Calculated values (PBEsol, GPAW) of the work function and density of states near the Fermi level are tabulated for 16 films that contain strontium.

```
crystal              crystal structure                     film  work function (eV)  DOS within 0.2 eV of the Fermi level (states/eV per atom)
SrHfRu4Si4(010)                   C2/m                    4.1 Å               4.228                                                      0.838
Sr2CdPt2(100)                     Immm                    6.8 Å               3.187                                                      0.365
SrSi2(110)                    I4_1/amd                    4.7 Å               3.035                                                      0.358
Sr5Al3Ga2Ge5(11-20)                  –  11 Å, Ga at the surface               3.813                                                      0.460
SrCo2As2(101)                   I4/mmm                   11.1 Å               4.304                                                      0.716
SrMnCuAs2(100)                   I-4m2                    8.1 Å               3.980                                                      0.341
SrPb(010)                         Cmcm                   18.3 Å               2.343                                                      0.420
SrLaAl4Ge4(11-20)                    –   8 Å, Sr at the surface               3.382                                                      0.494
Ba3Sr(110)                       Fm-3m                   10.3 Å               2.478                                                      1.342
Sr5Al12Sn8(100)                      –  11 Å, Sn at the surface               3.881                                                      0.460
Sr5Al3Ga5In2(11-20)                  –  11 Å, In at the surface               3.842                                                      0.796
SrCo2Ge2(101)                   I4/mmm                    3.7 Å               4.629                                                      1.066
Sr2AgPtAs2(11-20)                P-6m2                    6.5 Å               3.841                                                      0.753
SrCaMg4(10-10)                  P6_3mc                   16.5 Å               3.007                                                      0.794
Ba3SrCa(100)                         –  11 Å, Ca at the surface               2.597                                                      1.174
Sr2LiGe3(010)                     Pnnm                   17.6 Å               2.523                                                      0.211
```

The density of states near the Fermi level ranges from 0.211 states/eV per atom for Sr2LiGe3(010) to 1.342 states/eV per atom for Ba3Sr(110). Sorting by the work function gives no clear ordering of the density of states near the Fermi level. Ba3Sr(110) (work function 2.478 eV, density of states near the Fermi level 1.342 states/eV per atom) and Sr2LiGe3(010) (work function 2.523 eV, density of states near the Fermi level 0.211 states/eV per atom) match in the one property but not in the other.